# Results for films that contain titanium: mean nearest-neighbour distance and surface energy

We ran PBE calculations in Quantum ESPRESSO for 10 films that contain titanium, and the table gives their mean nearest-neighbour distance and surface energy.

| crystal | crystal structure | film | mean nearest-neighbour distance (Å) | surface energy (J/m²) |
|---|---|---|---|---|
| TiC(110) | rock salt | 4.6 Å | 2.128 | 3.69 |
| TiPtSi(110) | half-Heusler | 4.2 Å | 2.435 | 1.96 |
| Ti2C(001) | Fd-3m | 8.6 Å | 2.085 | 1.93 |
| Ti4CN(100) | C2/m | 4.5 Å | 2.114 | 1.83 |
| Zr3Ti2C5(010) | C2/m | 4.6 Å | 2.146 | 1.56 |
| HfTi4N5(001) | I4/m | 4.3 Å | 2.097 | 1.34 |
| TiO2(010) | Pbca | 9.3 Å | 1.848 | 0.80 |
| CaTi2O5(010) | Pmmn | 5.9 Å | 1.885 | 0.64 |
| TiSiO4(110) | I4_1md | 4.4 Å | 1.746 | 0.51 |
| RbNaTiF6(110) | F-43m | 9.0 Å | 2.033 | 0.26 |

No crystal here exceeds the mean nearest-neighbour distance of TiPtSi(110), which is 2.435 Å, and none falls below that of TiSiO4(110), which is 1.746 Å. In most pairs, the crystal with the larger mean nearest-neighbour distance also has the higher surface energy. Compare Zr3Ti2C5(010) with Ti2C(001). With 2.146 Å, Zr3Ti2C5(010) has a larger mean nearest-neighbour distance than Ti2C(001) (2.085 Å), and still its surface energy of 1.56 J/m² is lower than that of Ti2C(001), which is 1.93 J/m². A close match in mean nearest-neighbour distance does not mean a close surface energy: TiC(110) (2.128 Å, 3.69 J/m²) and Ti4CN(100) (2.114 Å, 1.83 J/m²) show this.